Results: density of states near the Fermi level and work function of films with (001) faces

The table below lists the density of states near the Fermi level and work function of 7 films with (001) faces, as calculated with LDA in VASP 6.6.1. All structures were relaxed beforehand with PBE, and these geometries were kept for the present calculations.

```
crystal          crystal structure                   film  DOS within 0.2 eV of the Fermi level (states/eV per atom)  work function (eV)
Co3Ni2Si10(001)               C2/m                  8.1 Å                                                      0.554                5.09
AlPt(001)                    P2_13                  9.8 Å                                                      0.337                4.78
Pd2SiGe(001)                P2_1/m                 12.6 Å                                                      0.430                4.76
PdGe(001)                     Pnma                 12.7 Å                                                      0.492                4.76
Al2Co(001)                    P2/m                 12.7 Å                                                      0.600                4.61
V2Cr3B5(001)                     –  7 Å, V at the surface                                                      0.831                4.57
NbC(001)                 rock salt                 13.4 Å                                                      0.348                4.02
```

No clear relation between density of states near the Fermi level and work function is apparent in this table. The lowest density of states near the Fermi level was calculated for AlPt(001), 0.337 states/eV per atom, whereas V2Cr3B5(001) reaches the highest density of states near the Fermi level in the set, 0.831 states/eV per atom.